### Calculation results for films that contain nickel, work function and density of states near the Fermi level

GPAW 26.7.0 was used with PBEsol to calculate the work function and density of states near the Fermi level of 17 films that contain nickel. The table gives the results. Before these calculations, the structures had been relaxed with PBE.

```
crystal,crystal structure,film,work function (eV),DOS within 0.2 eV of the Fermi level (states/eV per atom)
YNi(010),Pnma,10.3 Å,3.4,0.72
SrNi2Ge2(100),I4/mmm,8.4 Å,4.0,0.58
Ni3Bi2As4(111),–,"10 Å, Bi at the surface",4.0,0.66
Al2Ni(001),–,"12 Å, Al at the surface",4.1,0.49
In2Ni3Bi2(110),C2/m,7.9 Å,4.2,0.60
HfNiSi2(100),Pmn2_1,7.7 Å,4.2,0.40
AlNiCu(11-20),P3m1,6.7 Å,4.5,0.81
Ni3Sn4(110),C2/m,7.8 Å,4.5,0.68
Ni2SiGe(001),–,"12 Å, Ge at the surface",4.5,0.45
NiSi(001),Pnma,14.0 Å,4.5,0.41
NiGe(100),Pnma,5.4 Å,4.5,0.68
TiNiGe2(110),Pmn2_1,9.8 Å,4.6,0.65
Mn2NiAu(110),P4/mmm,8.3 Å,4.6,0.53
GaNi2As(100),Pmn2_1,6.9 Å,4.7,0.54
NiTe2(10-10),CdI2 type,16.6 Å,4.8,0.56
TaNi2(110),I4/mmm,11.2 Å,4.8,0.58
NiHI(11-20),P6_3/mmc,11.1 Å,5.2,0.65
```

In density of states near the Fermi level, AlNiCu(11-20) leads the table with 0.81 states/eV per atom. HfNiSi2(100) comes last with 0.40 states/eV per atom. The table shows no clear relation between the work function and the density of states near the Fermi level. The mean density of states near the Fermi level is 0.42 states/eV per atom for the 3 crystals that contain silicon. It is 0.62 states/eV per atom for the remaining ones.